Crystals of space group Pmm2 that contain phosphorus, lattice parameter a, band gap and density from calculation

For 6 crystals of space group Pmm2 that contain phosphorus, the lattice parameter a, band gap and density given below were calculated with r2SCAN+D3(BJ) using VASP 6.6.1. The column for mean atomic mass reflects the formula alone, not the calculations.

```
crystal	a (Å)	band gap (eV)	density (g/cm³)	mean atomic mass (u)
InB3PN3	2.8491	0.456	3.695	27.5
GaB3PN3	2.8010	1.824	3.101	21.9
SiGeP2Cl2	3.5197	0.000	2.740	38.9
AlB3PN3	2.7903	1.875	2.418	16.6
AlB3P4	3.3396	0.174	2.121	22.9
AlBP2	3.4704	0.716	2.083	24.9
```

Among these crystals the lattice parameter a is largest for SiGeP2Cl2 (3.5197 Å) and smallest for AlB3PN3 (2.7903 Å). Crystals with a larger lattice parameter a generally have a smaller band gap. AlBP2 departs from this: its lattice parameter a is larger than that of InB3PN3 (3.4704 Å against 2.8491 Å), yet its band gap is larger (0.716 eV against 0.456 eV). The 3 crystals that contain nitrogen have a mean lattice parameter a of 2.8135 Å, the others one of 3.4432 Å.